## Results for films that contain tellurium: work function and density of states near the Fermi level

The table lists the work function and density of states near the Fermi level of 8 films that contain tellurium, calculated with r2SCAN in the unnamed plane-wave code. Structures come from an earlier relaxation with PBE.

| crystal | crystal structure | film | work function (eV) | DOS within 0.2 eV of the Fermi level (states/eV per atom) |
|---|---|---|---|---|
| La2ScTaTe2(100) | – | 9 Å, Ta at the surface | 2.94 | 0.86 |
| LaScTe(100) | – | 9 Å, Sc at the surface | 3.11 | 0.92 |
| Mn3CdTe4(10-10) | P-3m1 | 3.7 Å | 4.68 | 0.47 |
| PdTe2(10-10) | CdI2 type | 17.7 Å | 4.88 | 0.38 |
| PtSn3Te8(10-10) | P-3m1 | 7.4 Å | 4.95 | 0.33 |
| CdSnTe3(11-20) | R3m | 6.6 Å | 5.03 | 0.45 |
| PtTeSe(11-20) | P3m1 | 9.8 Å | 5.10 | 0.33 |
| MnSn2Te6(001) | – | 8 Å, Sn at the surface | 5.11 | 0.41 |

Of all entries, MnSn2Te6(001) reaches the largest work function with 5.11 eV, while La2ScTaTe2(100) stays at 2.94 eV, the smallest value listed. Crystals with a higher density of states near the Fermi level mostly have a smaller work function. Compare MnSn2Te6(001) and PtSn3Te8(10-10): the density of states near the Fermi level of MnSn2Te6(001) is higher (0.41 states/eV per atom against 0.33 states/eV per atom), while its work function of 5.11 eV is larger than the 4.95 eV of PtSn3Te8(10-10). A further case is CdSnTe3(11-20) against PdTe2(10-10): density of states near the Fermi level of 0.45 states/eV per atom for CdSnTe3(11-20) and 0.38 states/eV per atom for PdTe2(10-10), so CdSnTe3(11-20) has the higher density of states near the Fermi level, whereas the work function of CdSnTe3(11-20) is larger (5.03 eV against 4.88 eV). Averaged over the 3 crystals that contain tin, the work function is 5.03 eV. For the rest it is 4.14 eV.